For 13 crystals of space group Cm we calculated the formation energy and mean nearest-neighbour distance with PBEsol in the unnamed code, and the table collects the results.

| crystal | formation energy (eV/atom) | mean nearest-neighbour distance (Å) |
|---|---|---|
| ScGa2In3N6 | -0.44 | 2.0283 |
| HfTi2Nb3CN5 | -1.45 | 2.1308 |
| In4SbP3 | -0.14 | 2.5726 |
| TaAl2Co3 | -0.24 | 2.4371 |
| NaLaZrHfO6 | -3.26 | 2.1324 |
| GaAlN2 | -1.02 | 1.9052 |
| Ga3InO6 | -1.77 | 1.8800 |
| Ge3Sn3Te3SeS2 | -0.26 | 2.7953 |
| Ge2SnC3 | 0.55 | 2.0023 |
| Si3Sn2 | 0.12 | 2.4636 |
| Ta2W3Si5Ge5 | -0.29 | 2.6414 |
| Si3SnC4 | 0.69 | 1.7972 |
| Ta3Nb4VN8 | -1.32 | 2.1749 |

Sorting by formation energy tells you little about the mean nearest-neighbour distance. The two don't follow each other in any obvious way in this set. A quick split helps here: the 4 crystals that contain tin come to 0.28 eV/atom in mean formation energy, the others to -1.10 eV/atom.